### Exercise: ionisation energy, surface energy and electron affinity for films with (110) faces

The ionisation energy, surface energy and electron affinity of 6 films with (110) faces were calculated with PBEsol+D3(BJ). The program was SIESTA. The results are in the table.

```
crystal      crystal structure    film  ionisation energy (eV)  surface energy (J/m²)  electron affinity (eV)
HgS(110)           zinc blende  12.5 Å                    5.64                    0.5                    4.99
CaSO4(110)               F-43m   6.0 Å                    7.47                    0.2                    2.07
ZnSe(110)          zinc blende   6.0 Å                    5.74                    0.8                    3.67
MgO(110)             rock salt  10.5 Å                    4.36                    3.1                    2.28
ZnO(110)             rock salt   6.0 Å                    4.99                    2.4                    4.88
MgZnO2(110)             P4/mmm   8.5 Å                    4.40                    1.5                    2.87
```

Sort the crystals by surface energy. The ionisation energy then mostly falls. So a higher surface energy tends to mean a lower ionisation energy. Compare ZnSe(110) and HgS(110). The surface energy is higher for ZnSe(110), 0.8 J/m² against 0.5 J/m². Still, the ionisation energy of ZnSe(110) is higher, 5.74 eV against 5.64 eV.